A table of effective hole mass, band gap, mean nearest-neighbour distance and density for crystals that contain magnesium

The table below lists the effective hole mass, band gap, mean nearest-neighbour distance and density of 16 crystals that contain magnesium, all calculated with r2SCAN in VASP.

```
crystal,structure,hole mass (mₑ),band gap (eV),mean nearest-neighbour distance (Å),density (g/cm³)
Mg4SiGe,P4/nmm,0.231,0.43,2.744,2.6
MgSnAsP,I2_12_12_1,0.268,1.37,2.556,3.9
CaMgTe4,P2_1/c,0.555,1.71,2.869,4.9
MgZnSe2,I-42d,0.419,2.59,2.489,4.2
MgZnS2,Cm,0.617,3.44,2.363,3.0
MgCu2GeSe2S2,C2,0.409,0.80,2.322,4.4
Mg8TeSe3S4,P3m1,0.491,1.92,2.501,2.8
Mg5HgTe3S3,P3m1,0.549,0.73,2.578,3.9
Mg2AsP7,P1,0.379,0.67,2.277,2.8
Mg2ZnO3,P-6m2,1.868,2.47,2.007,4.0
Mg3Zn3P4,P-43m,0.312,1.17,2.494,3.4
MgZnCd2Se4,Cm,0.337,1.57,2.535,4.9
MgZnSi2As4,I-4,0.225,1.49,2.403,4.1
MgCdHgTe3,Imm2,0.228,1.01,2.818,5.7
Mg4ZnSe2S3,Imm2,0.881,3.15,2.435,3.0
Mg4ScAlO7,P6_3/mmc,1.367,4.22,1.941,3.2
```

If we order the crystals by effective hole mass, the band gap mostly increases along the list, so a larger effective hole mass tends to come with a larger band gap. One exception is Mg2AsP7 compared with MgZnSi2As4. Its effective hole mass of 0.379 mₑ exceeds the 0.225 mₑ of MgZnSi2As4, while its band gap of 0.67 eV is smaller than the 1.49 eV of MgZnSi2As4.